# Table of minimum direct gaps: crystals of four elements

The table below lists the minimum direct gaps of 8 crystals of four elements, as calculated with optB88-vdW in CP2K. The calculations use structures that had previously been relaxed with HSE06. The mean atomic mass needs no calculation of this kind, since it follows from the formula alone.

| crystal | structure | minimum direct gap (eV) | mean atomic mass (u) |
|---|---|---|---|
| Sc3GaInN5 | Imm2 | 1.18 | 39 |
| YSc3InN5 | Imm2 | 0.75 | 41 |
| LaSc3InN5 | Imm2 | 0.19 | 46 |
| ZrHf2TiO8 | C2/m | 2.53 | 52 |
| ZnGaAsS | R3m | 0.77 | 61 |
| ZnCd2Hg2S5 | Cm | 0.41 | 85 |
| BaAgSeF | P4/nmm | 1.21 | 86 |
| Cd4HgTe4Se | Imm2 | 0.15 | 124 |

No crystal in the table exceeds ZrHf2TiO8 in minimum direct gap, which reaches 2.53 eV there, and none falls below Cd4HgTe4Se, at 0.15 eV. Knowing the mean atomic mass of a crystal in this table tells us little about its minimum direct gap.